For 10 crystals of space group F-43m, the table gives the densities as calculated with PBE in Quantum ESPRESSO 7.5. The column of mean atomic mass is derived from the formula and is not a result of the calculations.

| crystal | mean atomic mass (u) | density (g/cm³) |
|---|---|---|
| NaLiTi4O8 | 25 | 3.661 |
| CsLiCrO4 | 37 | 3.050 |
| KNaNbSbO6 | 37 | 4.866 |
| NaLiZr4O8 | 37 | 4.491 |
| InBTeF4 | 47 | 4.761 |
| KSrZrBiO6 | 52 | 5.898 |
| RbS4I | 57 | 2.439 |
| CaTaFePbO6 | 58 | 8.058 |
| Li2AuBi | 105 | 8.882 |
| CaHg5 | 174 | 10.729 |

In most cases, a crystal whose density is higher also has a higher mean atomic mass. An exception: KNaNbSbO6, with a higher density than RbS4I (4.866 g/cm³ against 2.439 g/cm³), has a mean atomic mass of 37 u, which is lower than the 57 u of RbS4I.

The lower density of RbS4I comes from the room its atoms occupy (38.7 Å³ per atom, against 12.7 Å³ for KNaNbSbO6). Its mean atomic mass is higher, but density is mean atomic mass divided by volume per atom, and here the volume ratio is the greater. Highest value of density: CaHg5, 10.729 g/cm³. Lowest value: RbS4I, 2.439 g/cm³.

These results do not establish that each crystal can be made. Some of the structures exist only on paper.